## Crystals with the zinc-blende structure that contain nitrogen and their calculated band gaps

For 8 crystals with the zinc-blende structure that contain nitrogen we calculated the band gaps with LDA in FLEUR MaX-R8.1, and the table collects the results. One thing to keep in mind is that the structures were relaxed with PBEsol before these calculations were done. The mean atomic mass is not a calculated result. It follows directly from the formula.

```
crystal,mean atomic mass (u),band gap (eV)
RuN,57.5,0.000
HfN,96.2,0.000
InN,64.4,0.000
FeN,34.9,0.000
GaN,41.9,1.777
ScN,29.5,2.306
AlN,20.5,3.226
BN,12.4,4.349
```

The band gap decreases steadily in BN 4.349 eV, AlN 3.226 eV, GaN 1.777 eV, InN 0.000 eV, where one element steps down its group in the periodic table. If you sort by band gap, the mean atomic mass tends to drop as you go along. It is a tendency, not a strict rule. Not every pair fits. For GaN the band gap is 1.777 eV and for FeN it is 0.000 eV, so GaN is ahead there. Its mean atomic mass, however, is higher: 41.9 u for GaN, 34.9 u for FeN. As a rule, band gaps from LDA are smaller than measured ones.